The following table summarises the change in volume per atom, substitution energy and density of states near the Fermi level of 6 arsenic-doped crystals, each calculated with r2SCAN+D3(BJ) as implemented in VASP.

```
crystal,crystal structure,defect,change in volume (%),substitution energy (eV),DOS within 0.4 eV of the Fermi level (states/eV per atom)
GeSnSe4,P2/m,"As-doped, cell of 24 atoms",4.412,1.6,0.23
NbSn2S6,P-3m1,"As-doped, cell of 36 atoms",0.278,1.6,0.21
TiMoS4,P-6m2,"As-doped, cell of 24 atoms",-0.234,1.9,0.36
ZrPt2Se6,P-3m1,"As-doped, cell of 36 atoms",-1.077,0.6,0.18
TiSe2,CdI2 type,"As-doped, cell of 27 atoms",-1.332,1.7,0.24
Sn2TeS3,P3m1,"As-doped, cell of 24 atoms",-1.540,1.6,0.27
```

Looking down the table, one sees that the density of states near the Fermi level mostly follows the substitution energy: crystals with a higher substitution energy usually have a higher density of states near the Fermi level. The trend does not hold for As-doped TiSe2 and As-doped Sn2TeS3. Although As-doped TiSe2 has the higher substitution energy of the two (1.7 eV against 1.6 eV), its density of states near the Fermi level is lower than that of As-doped Sn2TeS3 (0.24 states/eV per atom against 0.27 states/eV per atom). The highest density of states near the Fermi level in the table belongs to As-doped TiMoS4, with 0.36 states/eV per atom, and the lowest density of states near the Fermi level to As-doped ZrPt2Se6, with 0.18 states/eV per atom. Averaged over the 3 crystals that contain sulfur, the density of states near the Fermi level is 0.28 states/eV per atom. For the others, the mean is 0.22 states/eV per atom. All defects are treated as neutral. Their energies are given for atoms exchanged with the pure elements.